### Crystals that contain chromium: calculated formation energy and mean nearest-neighbour distance

I calculated formation energy and mean nearest-neighbour distance for 10 crystals that contain chromium with SevenNet-l3i5, using SevenNet. The results are collected in the table below. The mean atomic mass is not a result of the calculations. It follows directly from the formula.

\begin{tabular}{lrrrr}
\hline
crystal & structure & formation energy (eV/atom) & mean atomic mass (u) & mean nearest-neighbour distance (Å) \\
\hline
Cr3NiBi4 & P-3m1 & 0.27 & 131 & 2.83 \\
Cr3NiPb4 & P-3m1 & 0.49 & 130 & 2.79 \\
Cr2Au & I4/mmm & 0.11 & 100 & 2.54 \\
TiCrCo2Sb2 & R3m & -0.32 & 77 & 2.52 \\
CrSi2 & I4/mmm & -0.41 & 36 & 2.47 \\
Cr3Fe3Ge2 & Amm2 & -0.07 & 59 & 2.45 \\
Cr2CuSe4 & spinel & -0.50 & 69 & 2.43 \\
Hf4CrN5 & I4/m & -1.47 & 84 & 2.24 \\
Cr2AlC & P6\_3/mmc & -0.26 & 36 & 2.14 \\
CrN & NiAs type & -0.58 & 33 & 2.01 \\
\hline
\end{tabular}

As a rule, the mean nearest-neighbour distance is larger where the mean atomic mass is higher, though not in every case. Hf4CrN5 and CrSi2 are an exception. Hf4CrN5 has the higher mean atomic mass (84 u against 36 u). Yet its mean nearest-neighbour distance is smaller, at 2.24 Å against 2.47 Å.